### Calculated defect formation energy, outward shift of the neighbours and maximum shift of a host atom for point defects in crystals that contain cadmium

This table covers 10 point defects in crystals that contain cadmium. For each crystal it gives defect formation energy, outward shift of the neighbours and maximum shift of a host atom. The values come from PET-OMat-S calculations run in UPET.

\begin{tabular}{lrrrrr}
\hline
crystal & crystal structure & defect & defect formation energy (eV) & mean outward shift of neighbours (Å) & max. shift of a host atom (Å) \\
\hline
CdCu2SnSe4 & I-42m & Sn vacancy, cell of 31 atoms & 2.8 & -0.21 & 0.266 \\
MgCd2SeS2 & Cm & Se vacancy, −2.4\% biaxial strain in the (11-20) plane, cell of 23 atoms & 2.2 & -0.32 & 0.701 \\
MgCdS2 & R-3m & Mg vacancy, cell of 27 atoms & 4.7 & 0.15 & 0.155 \\
ZnCdTeSe & P3m1 & Cd-on-Te antisite, cell of 36 atoms & 3.0 & 0.13 & 0.175 \\
ZnCdSe2 & R3m & Cd-on-Zn antisite, +2\% biaxial strain in the (0001) plane, cell of 28 atoms & 0.1 & 0.15 & 0.154 \\
ZnCd3Te4 & P3m1 & Zn vacancy, cell of 31 atoms & 2.0 & -0.08 & 0.317 \\
Cr2CdSe4 & spinel & Cr vacancy, cell of 27 atoms & 2.8 & 0.09 & 0.121 \\
Cd5HgSeS5 & P31m & Cd vacancy (next to 4 S), cell of 35 atoms & 3.5 & -0.10 & 0.183 \\
CaCd3 & Cu3Au type & Cd vacancy, cell of 31 atoms & 0.6 & 0.05 & 0.152 \\
Cd2AgCCl & P4mm & Cl vacancy, cell of 29 atoms & 1.7 & -0.05 & 0.543 \\
\hline
\end{tabular}

In this table, a larger maximum shift of a host atom tends to go with a smaller outward shift of the neighbours. The tendency has exceptions. The tendency does not hold for every pair. For the Mg vacancy in MgCdS2, the maximum shift of a host atom is larger than for the Cr vacancy in Cr2CdSe4 (0.155 Å and 0.121 Å), but the outward shift of the neighbours is larger (0.15 Å and 0.09 Å). The comparison of the Cd-on-Te antisite in ZnCdTeSe with the Cd vacancy in CaCd3 gives another exception. The Cd-on-Te antisite in ZnCdTeSe reaches the larger maximum shift of a host atom of the two, with 0.175 Å for the Cd-on-Te antisite in ZnCdTeSe and 0.152 Å for the Cd vacancy in CaCd3. For outward shift of the neighbours, the value of the Cd-on-Te antisite in ZnCdTeSe is larger, with 0.13 Å for the Cd-on-Te antisite in ZnCdTeSe and 0.05 Å for the Cd vacancy in CaCd3.

All defects are treated as neutral. The defect energies assume that atoms are exchanged with the pure elements.